None of the numbers in this table were measured. They are the Poisson's ratio, Debye temperature and elastic constant C33 of 11 crystals that contain cobalt, computed with PET-OMat-S in UPET.

| crystal | structure | Poisson's ratio | elastic Debye temperature (K) | C33 (GPa) |
|---|---|---|---|---|
| CoNi2Cu | R-3m | 0.30 | 449 | 337.28 |
| Co5Ni4Pt | P3m1 | 0.30 | 434 | 345.25 |
| Co10NiIr | P3m1 | 0.26 | 458 | 337.54 |
| CoNiRu2 | P-6m2 | 0.29 | 470 | 422.16 |
| Ga3Co2Ir | P4/mmm | 0.33 | 355 | 264.19 |
| HfCoNiSi2 | P4/nmm | 0.30 | 434 | 278.94 |
| MnFeCo3Ni3 | P-4m2 | 0.29 | 456 | 224.97 |
| Fe2Co7Pd | P3m1 | 0.34 | 358 | 263.95 |
| CoCu2 | CdI2 type | 0.33 | 389 | 274.15 |
| Fe7CoNi5Pt | P4mm | 0.22 | 446 | 214.96 |
| Ga2CoTe4 | P-42m | 0.30 | 171 | 42.89 |

Of all the crystals in the table, CoNiRu2 has the highest Debye temperature, at 470 K, and Ga2CoTe4 has the lowest, at 171 K. Crystals with a higher Debye temperature tend to have a lower Poisson's ratio.

Compare CoCu2 and Ga2CoTe4: the Debye temperature is higher for CoCu2 (389 K, against 171 K), while the Poisson's ratio is higher (0.33, against 0.30). CoNi2Cu and Fe7CoNi5Pt are a near match in Debye temperature (449 K and 446 K) but not in Poisson's ratio, which is 0.30 for CoNi2Cu and 0.22 for Fe7CoNi5Pt.